Calculated mean nearest-neighbour distance and surface energy of films with (010) faces that contain silicon

This step of the workflow collects the mean nearest-neighbour distance and surface energy of 13 films with (010) faces that contain silicon, each calculated with MACE-MPA-0 using MACE 0.3.16.

```
crystal           crystal structure    film  mean nearest-neighbour distance (Å)  surface energy (J/m²)
PtIrSiGe(010)                Pmn2_1  11.0 Å                                 2.45                  1.423
ScCoSi(010)                    Pnma   8.0 Å                                 2.39                  1.984
Ni2Pd3PtSi3(010)               Amm2  15.8 Å                                 2.36                  1.699
NbWSi4(010)                  P2_1/m   9.1 Å                                 2.56                  1.852
Mg2SiO4(010)                   Pbam  13.2 Å                                 1.86                  1.427
NiPtSi2(010)                 Pmc2_1   5.8 Å                                 2.30                  1.772
TiSiO4(010)                    Cmmm   9.6 Å                                 1.83                  0.918
SiGeO4(010)                      Cc  13.3 Å                                 1.64                  1.472
ScNbSiGe(010)                Pmc2_1  10.4 Å                                 2.58                  1.803
Ge2SiN4(010)                 P2_1/m   6.0 Å                                 1.73                  1.916
SrCaSi(010)                    Pnma   4.9 Å                                 2.96                  0.463
Ni2Si(010)                     Pnma   7.4 Å                                 2.30                  2.102
ScVSi2Ge2(010)                 Amm2   3.6 Å                                 2.41                  1.238
```

The largest mean nearest-neighbour distance in the table belongs to SrCaSi(010) (2.96 Å), and the smallest to SiGeO4(010) (1.64 Å). There is no clear connection here between the mean nearest-neighbour distance and the surface energy. For ScCoSi(010) the mean nearest-neighbour distance is 2.39 Å, and for ScVSi2Ge2(010) it is 2.41 Å, which is almost the same. The surface energy, on the other hand, is 1.984 J/m² for ScCoSi(010) and 1.238 J/m² for ScVSi2Ge2(010).